**Calculated minimum direct gap, mean nearest-neighbour distance and formation energy of crystals that contain arsenic**

This exercise uses 8 crystals that contain arsenic. Their minimum direct gap, mean nearest-neighbour distance and formation energy come from calculations with r2SCAN in VASP.

```
crystal     structure  minimum direct gap (eV)  mean nearest-neighbour distance (Å)  formation energy (eV/atom)
Mg3Zn3As4       P-42m                      0.4                                 2.58                      -0.320
In8AsP7            Cm                      0.9                                 2.56                      -0.372
Al4SbAs2P        P3m1                      0.9                                 2.46                      -0.510
LiAsSe2            Cc                      1.0                                 2.48                      -0.651
Al3Sb2As        I-4m2                      1.3                                 2.58                      -0.348
AlGa2As3        I-4m2                      1.4                                 2.46                      -0.514
Al4GaAs3N2      I-4m2                      1.4                                 2.21                      -0.557
Al3Ga2As4P       Imm2                      1.7                                 2.43                      -0.573
```

As a rule, the formation energy is higher in the crystals whose mean nearest-neighbour distance is larger. The rule is not strict. Not every pair follows the trend. Take LiAsSe2 and Al4GaAs3N2, with a mean nearest-neighbour distance of 2.48 Å and 2.21 Å. The formation energy values are -0.651 eV/atom and -0.557 eV/atom. So the formation energy of LiAsSe2 is lower, against the trend.